A survey of lattice parameter a and density in crystals of space group F-43m that contain arsenic

The table summarizes MACE-MPA-0 results from MACE 0.3.16 for the lattice parameter a and density of 8 crystals of space group F-43m that contain arsenic.

```
crystal      a (Å)  density (g/cm³)
GaBAs2       10.63             5.10
Ga2AsP       11.24             4.59
Al2SbAs      11.91             3.95
GaInAs2      11.97             5.17
CsRbAgAsCl6  10.56             3.47
BaNaCeAsO6    8.23             5.62
Al2AsP       11.20             3.02
In2AsP       12.16             4.96
```

- Of all entries, In2AsP shows the largest lattice parameter a, 12.16 Å, and BaNaCeAsO6 the smallest, 8.23 Å.
- The lattice parameter a does not follow the density in any clear way across this set.
- For the series Al2AsP 11.20 Å, Ga2AsP 11.24 Å, In2AsP 12.16 Å, where only one element changes down a group, the lattice parameter a goes up at every step.